Below are the density of states at the Fermi level and formation energy for 7 crystals that contain indium, calculated with PBE+D3(BJ) as implemented in the unnamed code. Unlike the other columns, the mean atomic mass is simply worked out from the formula.

```
crystal     structure  DOS at the Fermi level (states/eV per atom)  formation energy (eV/atom)  mean atomic mass (u)
In2Te3           Immm                                          0.5                      −0.214                   122
In2Te3       I4_1/amd                                          0.5                      −0.152                   122
InS         NiAs type                                          0.3                      −0.493                    73
In2BiSb          P4mm                                          0.3                      −0.010                   140
In2CdGeO4       P-3m1                                          0.3                      −0.896                    60
In2Te3           C2/m                                          0.3                      −0.201                   122
InBiSb2Te6        R3m                                          0.0                      −0.181                   133
```

On the whole, a higher mean atomic mass goes along with a higher formation energy in this set. This does not hold for InBiSb2Te6 and In2Te3 (I4_1/amd): the mean atomic mass of InBiSb2Te6 is higher (133 u compared with 122 u), but its formation energy is lower, −0.181 eV/atom against −0.152 eV/atom. Taking only the 4 crystals that contain tellurium, the average formation energy is −0.187 eV/atom, compared with −0.466 eV/atom for those that do not.